**Crystals that contain zinc, calculated elastic constant C13, bulk modulus, density and longitudinal speed of sound**

This section collects elastic constant C13, bulk modulus, density and longitudinal speed of sound for 13 crystals that contain zinc. All values are my own rigid-ion Morse results from LAMMPS 22 Jul 2025.

```
crystal         structure  C13 (GPa)  bulk modulus (GPa)  density (g/cm³)  longitudinal speed of sound (km/s)
Mg3ZnSi2O8           R-3m     110.60              185.52            3.983                               8.957
Mg4ZnO5            I4/mmm     108.49              171.97            4.270                               8.510
Mg4ZnO5              I4/m     108.55              172.35            4.271                               8.519
CaZn2O3             I-4m2     115.54              119.83            4.459                               5.451
Mg3Zn4O7              R3m      94.78              137.62            4.470                               6.403
MgZn2SiO5          P4/nmm     123.29              153.17            4.626                               7.388
Ti2MnZnO6              R3      71.69              151.88            4.806                               7.151
CaZnFe4O8             R3m     130.17              181.13            4.971                               7.304
CaZn5O6                R3     102.89              129.13            5.161                               5.805
MgZn4O5               R3m     100.37              144.88            5.173                               6.111
MgZn5O6              P31m     117.51              144.83            5.288                               6.071
ZnO              P4_2/mnm     132.66              137.63            5.563                               5.630
MgZn3Si2Sn2O12         R3      66.45              156.59            5.760                               6.550
```

On the whole, the longitudinal speed of sound rises with the bulk modulus, though not for every pair. CaZnFe4O8 and Mg4ZnO5 (I4/mmm) go against this: CaZnFe4O8 has the higher bulk modulus of the two (181.13 GPa against 171.97 GPa), yet its longitudinal speed of sound is lower (7.304 km/s against 8.510 km/s). Averaged over the 8 crystals that contain magnesium, the longitudinal speed of sound is 7.314 km/s. For the rest it is 6.268 km/s.